Crystals that contain oxygen: calculated minimum direct gaps

I ran GLLB-SC calculations in GPAW for 8 crystals that contain oxygen, and the table gives the minimum direct gaps that came out of them. Before these calculations, I relaxed the crystal structures with r2SCAN. The mean atomic mass is not a result of the calculations. It follows from the formula.

```
crystal    structure  minimum direct gap (eV)  mean atomic mass (u)
ZrSeO         P4/nmm                      1.4                  62.1
Ta2MoO8         Cmm2                      3.1                  53.3
Ba2Sb2O5      P2_1/c                      3.2                  66.5
GeO2            Pbcn                      4.0                  34.9
LiO         P6_3/mmc                      4.4                  11.5
Zr2NbAlO8        I-4                      5.6                  35.9
Mg4SiGeO8       P3m1                      7.3                  23.3
SiO2              P1                     10.4                  20.0
```

- As a tendency, the minimum direct gap falls as the mean atomic mass rises in this table.
- Mg4SiGeO8 and LiO go against this: with 23.3 u against 11.5 u, Mg4SiGeO8 has the higher mean atomic mass, while its minimum direct gap (7.3 eV) is larger than that of LiO (4.4 eV).
- The minimum direct gap ranges from 1.4 eV for ZrSeO to 10.4 eV for SiO2.